# Calculated values of c-axis phonon-limited electron mobility at 300 K and basal-plane phonon-limited hole mobility at 300 K for crystals that contain zinc

For 14 crystals that contain zinc, the c-axis phonon-limited electron mobility at 300 K and basal-plane phonon-limited hole mobility at 300 K were calculated with r2SCAN, using VASP, and are given in the following table. The mobility also draws on other calculations: HSE06 bands from VASP, and GGA electron–phonon couplings from Quantum ESPRESSO.

| crystal | c-axis phonon-limited electron mobility at 300 K (cm²/(V s)) | basal-plane phonon-limited hole mobility at 300 K (cm²/(V s)) |
|---|---|---|
| SrZn2As2 (P-3m1) | 10.6 | 329.2 |
| ZnBeTe2 (P3m1) | 96.0 | 369.0 |
| ZnMoN2 (P6_3/mmc) | 113.7 | 69.5 |
| ZnBeSe2 (I-42d) | 189.4 | 84.2 |
| MgZn2SeS2 (P3m1) | 363.2 | 60.1 |
| MgZn2SeS2 (I-4m2) | 384.3 | 40.8 |
| Zn2CdSeS2 (P3m1) | 491.2 | 66.7 |
| MgZnTe2 (P3m1) | 539.1 | 93.5 |
| Zn3Se2S (P3m1) | 579.6 | 101.9 |
| ZnAlAsS (R3m) | 638.8 | 185.3 |
| SrZn2N2 (P-3m1) | 752.8 | 81.2 |
| Zn2TeSe (P3m1) | 775.3 | 203.8 |
| ZnCdTe2 (P3m1) | 1104.3 | 184.8 |
| ZnAlAsSe (R3m) | 1156.4 | 174.7 |

The basal-plane phonon-limited hole mobility at 300 K gives no reliable indication of the c-axis phonon-limited electron mobility at 300 K in this set. The basal-plane phonon-limited hole mobility at 300 K hardly distinguishes ZnAlAsS from ZnCdTe2 (185.3 cm²/(V s) against 184.8 cm²/(V s)). The c-axis phonon-limited electron mobility at 300 K, however, is 638.8 cm²/(V s) for ZnAlAsS and 1104.3 cm²/(V s) for ZnCdTe2. The calculations do not show which of these crystals can actually be prepared. Some have been described only theoretically.